Below are band gap and volume per atom for 9 crystals that contain magnesium, as obtained from calculations with rSCAN in GPAW 26.7.0. The mean atomic mass follows directly from the composition and is not a calculation result.

```
crystal	structure	band gap (eV)	mean atomic mass (u)	volume per atom (Å³)
MgO	rock salt	5.698	20	9.3
CaMg3	Fm-3m	0.000	28	26.1
MgSe2	Pa-3	2.056	61	22.6
MgO	P4_2/mnm	4.159	20	12.3
MgTe2	Pa-3	1.399	93	29.6
MgHgTeSe	R3m	0.710	108	31.1
MgCdNF	P3m1	0.000	42	15.1
MgAl	Fd-3m	0.000	26	19.0
Mg3AsN	Pm-3m	2.045	32	14.9
```

MgHgTeSe has the largest volume per atom, at 31.1 Å³. MgO (rock salt) has the smallest, at 9.3 Å³. The data show a tendency for mean atomic mass to increase with volume per atom: entries with a larger volume per atom mostly have a higher mean atomic mass.

Compared with MgCdNF, CaMg3 has a larger volume per atom (26.1 Å³ against 15.1 Å³) but a lower mean atomic mass (28 u against 42 u), contrary to the tendency. A second exception is MgAl against Mg3AsN: the volume per atom of MgAl is larger (19.0 Å³ against 14.9 Å³), yet its mean atomic mass is lower (26 u against 32 u).